Calculated mean nearest-neighbour distance and surface energy for films with (10-10) faces

The 15 films with (10-10) faces in this table are compared by mean nearest-neighbour distance and surface energy. The calculations used PET-OMat-S and were run in UPET.

```
crystal            crystal structure    film  mean nearest-neighbour distance (Å)  surface energy (J/m²)
Hf2TiCN2(10-10)                P-3m1  11.0 Å                                2.113                  2.588
ZrTa2C3(10-10)                 P-3m1   8.3 Å                                2.101                  3.340
LuF3(10-10)                    P-3m1   6.6 Å                                2.155                  0.309
LiZrTa(10-10)               P6_3/mmc   8.2 Å                                2.725                  1.385
ZrTi2N3(10-10)                 P-3m1   8.0 Å                                2.034                  2.427
Al(10-10)                        hcp   9.9 Å                                2.787                  0.735
RuMoP(10-10)                   P-62m   5.2 Å                                2.383                  2.440
ZrS(10-10)                 NiAs type   8.7 Å                                2.574                  0.998
TiCrSb2(10-10)                 P-3m1   3.5 Å                                2.724                  0.943
TaAl(10-10)                     R-3m   5.1 Å                                2.735                  1.692
SnPb2Te2Se(10-10)              P-3m1   7.8 Å                                2.975                  0.285
PdPt2Sn6(10-10)                P-3m1   7.9 Å                                2.749                  0.603
Ta2NbP3(10-10)                 P-62m   9.9 Å                                2.507                  2.359
Cu2Ag(10-10)                   P-3m1   4.7 Å                                2.524                  1.152
AlIr2Si2(10-10)                P-3m1   3.6 Å                                2.365                  1.825
```

No crystal in the table exceeds the mean nearest-neighbour distance of SnPb2Te2Se(10-10), which is 2.975 Å, and none falls below that of ZrTi2N3(10-10), which is 2.034 Å. Sorted by surface energy, the crystals fall roughly into the reverse order by mean nearest-neighbour distance. A higher surface energy usually comes with a smaller mean nearest-neighbour distance. TaAl(10-10) and LuF3(10-10) run against this tendency. Although the surface energy of TaAl(10-10) is higher, 1.692 J/m² as against 0.309 J/m², its mean nearest-neighbour distance (2.735 Å) is larger than that of LuF3(10-10) (2.155 Å).